Calculated effective electron mass and mean nearest-neighbour distance for sheets that contain molybdenum

Using VASP 6.6.1 with r2SCAN+D3(BJ), the effective electron mass and mean nearest-neighbour distance were calculated for 11 sheets that contain molybdenum, and the results are collected in the table below.

| crystal | form | electron mass (mₑ) | mean nearest-neighbour distance (Å) |
|---|---|---|---|
| WMo3S8 | 2 layers | 0.42 | 2.40 |
| WMoS4 | single layer | 0.38 | 2.40 |
| W2MoS6 | single layer | 0.35 | 2.40 |
| W3MoS8 | single layer | 0.35 | 2.40 |
| WMoSeS3 | 2 layers | 0.40 | 2.42 |
| Mo2SeS3 | single layer | 0.46 | 2.42 |
| WMo2Se3S3 | single layer | 0.46 | 2.44 |
| MoSeS | single layer | 0.50 | 2.44 |
| WMoSe2S2 | single layer | 0.42 | 2.45 |
| WMoTe2S2 | 3 layers | 0.47 | 2.50 |
| MoSe2 | 2 layers | 0.52 | 2.54 |

The effective electron mass and the mean nearest-neighbour distance seem to follow each other: in most cases, a crystal with a larger effective electron mass also has a larger mean nearest-neighbour distance. An exception is Mo2SeS3: its effective electron mass is larger than that of WMoSe2S2 (0.46 mₑ against 0.42 mₑ), yet its mean nearest-neighbour distance is smaller (2.42 Å against 2.45 Å). For the crystals that contain tungsten, 8 in total, the mean effective electron mass is 0.41 mₑ. For the rest it is 0.49 mₑ.